Density of states near the Fermi level and distance to the site's neighbours for a set of point defects in crystals that contain aluminium

For 13 point defects in crystals that contain aluminium, we calculated the density of states near the Fermi level and distance to the site's neighbours with PBEsol, using VASP 6.6.1. The results are collected in the table below.

```
crystal    crystal structure                                           defect  DOS within 0.4 eV of the Fermi level (states/eV per atom)  mean distance to neighbours (Å)
Al5Ag                   C2/m                       In-doped, cell of 36 atoms                                                       0.36                             2.92
La2Al3In                Pmm2                                         16.7% Zn                                                       0.61                             2.68
Ti6AlGaC2             P4/mmm                                         4.17% Mg                                                       0.64                             2.07
AlRu               CsCl type                                          3.7% Sc                                                       0.72                             2.66
TiAl4Cu                 Cmmm                       Fe-doped, cell of 24 atoms                                                       0.50                             2.56
AlGa2AsN2               P3m1                       Si-doped, cell of 24 atoms                                                       0.12                             2.27
Al5Ni2              P6_3/mmc                       Pt-doped, cell of 28 atoms                                                       0.34                             2.54
TiNbAl5Cu             P4/mmm                       Ta-doped, cell of 32 atoms                                                       0.70                             2.83
Al7Co                   P2/m                                         14.3% Ge                                                       0.44                             2.85
CrAlCo2              Heusler                       Mn-doped, cell of 32 atoms                                                       0.86                             2.46
AlAgTe2                 R-3m                       Bi-doped, cell of 28 atoms                                                       0.38                             2.93
AlCu2Ag                   Pm                                           25% Au                                                       0.27                             2.73
AlNi                    Cmmm  25% Mn, +1.6% biaxial strain in the (110) plane                                                       0.39                             2.50
```

Bi-doped AlAgTe2 has the largest distance to the site's neighbours in the table, 2.93 Å, and Ti6AlGaC2 with 4.17% Mg the smallest, 2.07 Å. No clear tendency links the distance to the site's neighbours to the density of states near the Fermi level in this table.